### Crystals of space group Pnma: band gaps

What follows are the calculated band gaps of 7 crystals of space group Pnma. The method was LDA (VWN), and the program was FLEUR. The crystal structures were relaxed beforehand with PBE+D3(BJ). The mean atomic mass needs no simulation. Each formula determines it.

\begin{tabular}{lrr}
\hline
crystal & mean atomic mass (u) & band gap (eV) \\
\hline
BiSBr & 107.0 & 1.747 \\
SbSBr & 77.9 & 1.511 \\
Bi2S3 & 102.8 & 1.095 \\
Bi2Se3 & 131.0 & 0.769 \\
CuSbS2 & 62.4 & 0.664 \\
Bi2Te3 & 160.2 & 0.254 \\
CuPS2 & 39.7 & 0.226 \\
\hline
\end{tabular}

The mean atomic mass and the band gap do not follow each other in any obvious way. In Bi2S3 1.095 eV, Bi2Se3 0.769 eV, Bi2Te3 0.254 eV, a single element moves down its group. The band gap drops steadily along the way. BiSBr has the largest band gap in the table. The smallest belongs to CuPS2.